Here are 8 crystals of three elements, each with its mean nearest-neighbour distance and band gap as calculated using sX-LDA in VASP 6.6.1.

| crystal | structure | mean nearest-neighbour distance (Å) | band gap (eV) |
|---|---|---|---|
| MnNiF6 | R-3 | 1.80 | 4.1 |
| ZnCdSe2 | Cm | 2.50 | 1.8 |
| Ga2TeSe | P3m1 | 2.50 | 0.9 |
| InSiTe3 | P-31m | 2.54 | 0.7 |
| MgCuSb | half-Heusler | 2.66 | 0.0 |
| LiMgSb | half-Heusler | 2.68 | 0.0 |
| La3InO | Pm-3m | 2.72 | 0.0 |
| La3ScO | Pm-3m | 2.75 | 0.0 |

The mean nearest-neighbour distance and the band gap pull in opposite directions for most of these crystals, a larger mean nearest-neighbour distance generally coming with a smaller band gap.